Computed values of the Debye temperature, shear modulus, mean nearest-neighbour distance and bulk modulus are given for 14 crystals that contain tin. We used CHGNet 0.3.0 within the chgnet package.

\begin{tabular}{lrrrrr}
\hline
crystal & structure & elastic Debye temperature (K) & shear modulus (GPa) & mean nearest-neighbour distance (Å) & bulk modulus (GPa) \\
\hline
W2SnO8 & Cmmm & 522.5 & 99.04 & 1.9740 & 235.91 \\
HfSnO4 & Cmmm & 427.1 & 70.36 & 2.0910 & 171.93 \\
KLaSn2O6 & P4/mmm & 446.7 & 63.62 & 2.2120 & 142.66 \\
SnPbO3 & cubic perovskite & 346.4 & 55.52 & 2.2342 & 136.52 \\
VSn3O8 & Immm & 411.4 & 48.76 & 2.0168 & 152.51 \\
Ba2SnO4 & I4/mmm & 324.0 & 39.89 & 2.2606 & 90.51 \\
WSn3O8 & P2 & 292.3 & 30.98 & 2.0223 & 40.12 \\
Fe3Sn & Cu3Au type & 261.8 & 30.02 & 2.7013 & 107.19 \\
Si2Sn & P3m1 & 243.8 & 17.39 & 2.4956 & 64.56 \\
Pt3Sn & Cu3Au type & 116.5 & 13.39 & 2.8724 & 231.45 \\
ZnSnP2 & I-42d & 192.7 & 11.67 & 2.4316 & 61.26 \\
K2SnF6 & P-3m1 & 170.0 & 5.74 & 2.1818 & 19.80 \\
PtSn2 & fluorite & 67.8 & 3.33 & 2.8221 & 94.08 \\
SnSe & rock salt & 76.5 & 2.74 & 3.0307 & 46.30 \\
\hline
\end{tabular}

In most cases, the crystals with a higher Debye temperature also have a higher shear modulus. An exception appears for KLaSn2O6 and HfSnO4. Their Debye temperatures are 446.7 K and 427.1 K, so the Debye temperature of KLaSn2O6 is higher. Their shear moduli are 63.62 GPa and 70.36 GPa, so the shear modulus of KLaSn2O6 is lower. The Debye temperature reaches its maximum of 522.5 K for W2SnO8. Its minimum, 67.8 K, belongs to PtSn2.